**Crystals of three elements: density and volume per atom**

The table below lists the density and volume per atom of 16 crystals of three elements, all calculated with vdW-DF-cx in SIESTA 5.4.2.

```
crystal,structure,density (g/cm³),volume per atom (Å³)
K2PtCl4,P4/mmm,3.598,27.4
GeSnO4,Cmmm,6.305,11.2
ZrWO4,P4/mmm,9.011,10.4
VMoC,P2/m,7.613,11.6
LiSbTe2,P-3m1,5.663,28.1
Ta2MoSe8,Cmmm,5.586,29.4
BaCuH3,cubic perovskite,5.745,11.8
ZrCuPb2,P4/nmm,10.982,21.5
Mg4Te3Se,P3m1,3.606,32.2
NbRhSn,half-Heusler,8.919,19.5
LiSnBi,half-Heusler,5.813,31.9
NaBiS2,P4/mmm,5.285,23.3
SbTe3H,R-3,6.429,26.1
Cu6PdPt,Fm-3m,11.442,12.4
TaNbO5,P2_1/m,6.021,13.9
HfMoN2,C2/m,11.768,10.7
```

By and large, the density falls as the volume per atom rises. Crystals whose volume per atom is larger tend to have a density that is lower. Compare ZrCuPb2 and GeSnO4. Although ZrCuPb2 has the larger volume per atom (21.5 Å³, with 11.2 Å³ for GeSnO4), its density is higher, at 10.982 g/cm³ against 6.305 g/cm³. Although ZrCuPb2 has more volume per atom than GeSnO4, it comes out denser. The reason is the mean atomic mass: 142.29 u for ZrCuPb2 against 42.56 u for GeSnO4. The 3 crystals that contain copper have a mean density of 9.390 g/cm³, against 6.586 g/cm³ for the others. For density, the extremes are HfMoN2 at 11.768 g/cm³ and K2PtCl4 at 3.598 g/cm³, the former being the highest and the latter the lowest in the set.